Summary of calculated densities of states near the Fermi level in crystals of space group P-3m1

Here we summarize PBE calculations in FLEUR of the densities of states near the Fermi level for 13 crystals of space group P-3m1. The structures used here come from an earlier relaxation with r2SCAN. The mean atomic mass is not a result of the calculations. It follows directly from the formula.

| crystal | DOS within 0.2 eV of the Fermi level (states/eV per atom) | mean atomic mass (u) |
|---|---|---|
| SrAl2Si2 | 0.135 | 40 |
| Cd3TeSe2 | 0.234 | 104 |
| Si2Sn | 0.243 | 58 |
| Zn2CdSb2 | 0.257 | 97 |
| Zn3TeSe2 | 0.263 | 80 |
| Zr2HfCN2 | 0.287 | 67 |
| HfMoN2 | 0.288 | 76 |
| YAl2Si2 | 0.330 | 40 |
| In4Au3Sn2 | 0.357 | 143 |
| TaW2MoN4 | 0.427 | 88 |
| In2BSb3 | 0.443 | 101 |
| HfRuN2 | 0.443 | 77 |
| Ti4Mo2CN | 0.905 | 51 |

The mean atomic mass and the density of states near the Fermi level do not show any clear connection across these crystals. The mean density of states near the Fermi level is 0.540 states/eV per atom for the 3 crystals that contain molybdenum and 0.299 states/eV per atom for all others. In this table, Ti4Mo2CN has the highest density of states near the Fermi level, at 0.905 states/eV per atom, and SrAl2Si2 the lowest, at 0.135 states/eV per atom. One caution: calculations of this type do not show which of these crystals can be made, and some of them exist only on paper.